# Overview of Young's modulus, transverse speed of sound and minimum optical phonon frequency for crystals that contain sulfur

This page gives calculated Young's modulus, transverse speed of sound and minimum optical phonon frequency for 11 crystals that contain sulfur. The calculations were done in MACE at the MACE-MPA-0+D3(BJ) level.

<table>
<tr><th>crystal</th><th>structure</th><th>Young's modulus (GPa)</th><th>transverse speed of sound (km/s)</th><th>min. optical phonon at Γ (cm⁻¹)</th></tr>
<tr><td>BaSrSO</td><td>P4/mmm</td><td>81</td><td>2.644</td><td>−162.45</td></tr>
<tr><td>Yb2SO</td><td>P4/mmm</td><td>123</td><td>2.233</td><td>−67.87</td></tr>
<tr><td>Sb4Te3S3</td><td>C2/m</td><td>31</td><td>1.450</td><td>−40.39</td></tr>
<tr><td>Zn5CdSe2S4</td><td>P3m1</td><td>68</td><td>2.328</td><td>29.21</td></tr>
<tr><td>CdS</td><td>wurtzite</td><td>32</td><td>1.547</td><td>32.56</td></tr>
<tr><td>Zn3Cd5S8</td><td>Cm</td><td>52</td><td>2.027</td><td>32.82</td></tr>
<tr><td>YBiS2O</td><td>P4/nmm</td><td>86</td><td>2.348</td><td>33.89</td></tr>
<tr><td>CuSiBiS</td><td>R3m</td><td>56</td><td>1.841</td><td>44.79</td></tr>
<tr><td>Ga4Te2SeS</td><td>Pm</td><td>51</td><td>2.000</td><td>53.10</td></tr>
<tr><td>Lu4S5O</td><td>Cm</td><td>77</td><td>1.990</td><td>58.04</td></tr>
<tr><td>AlGa2InS6</td><td>Cm</td><td>83</td><td>2.835</td><td>61.75</td></tr>
</table>

On the whole, the Young's modulus and the transverse speed of sound go up together: a higher Young's modulus tends to come with a higher transverse speed of sound. Yb2SO and BaSrSO go the other way. Although the Young's modulus of Yb2SO (123 GPa) is higher than that of BaSrSO (81 GPa), the transverse speed of sound of Yb2SO (2.233 km/s) is lower than that of BaSrSO (2.644 km/s). Averaged over the 4 crystals that contain oxygen, the Young's modulus is 92 GPa. For the rest it is 53 GPa. The highest Young's modulus in the table belongs to Yb2SO (123 GPa), the lowest Young's modulus to Sb4Te3S3 (31 GPa). A negative value in the phonon table marks an imaginary frequency, which means the structure is not stable in this form.